Maximum zone-centre phonon frequency without LO shift, shear modulus and bulk modulus of crystals of three elements from calculation

The following table summarizes the maximum zone-centre phonon frequency without LO shift, shear modulus and bulk modulus calculated for 8 crystals of three elements, where every calculation used PBEsol+U in the unnamed code.

| crystal | structure | max. phonon at Γ, no LO shift (cm⁻¹) | shear modulus (GPa) | bulk modulus (GPa) |
|---|---|---|---|---|
| TiSiO4 | Cmmm | 850 | 149.7 | 257.1 |
| ScAuO2 | R-3m | 662 | 44.1 | 150.4 |
| TiSiO4 | F-43m | 1068 | 25.6 | 115.6 |
| SrCeO3 | P3m1 | 517 | 37.0 | 112.5 |
| SnSiO4 | F-43m | 1080 | 22.2 | 110.1 |
| LiCuS | half-Heusler | 376 | 44.1 | 72.4 |
| Zn2TeSe | P3m1 | 213 | 24.9 | 55.4 |
| MgZnSe2 | P3m1 | 291 | 19.0 | 54.5 |

In general, a higher bulk modulus goes along with a higher maximum zone-centre phonon frequency without LO shift in this set. Not all pairs follow the trend. For ScAuO2, the bulk modulus is higher than for SnSiO4 (150.4 GPa against 110.1 GPa), while the maximum zone-centre phonon frequency without LO shift of ScAuO2 (662 cm⁻¹) is lower than that of SnSiO4 (1080 cm⁻¹). Of all entries, SnSiO4 shows the highest maximum zone-centre phonon frequency without LO shift, 1080 cm⁻¹, and Zn2TeSe the lowest, 213 cm⁻¹.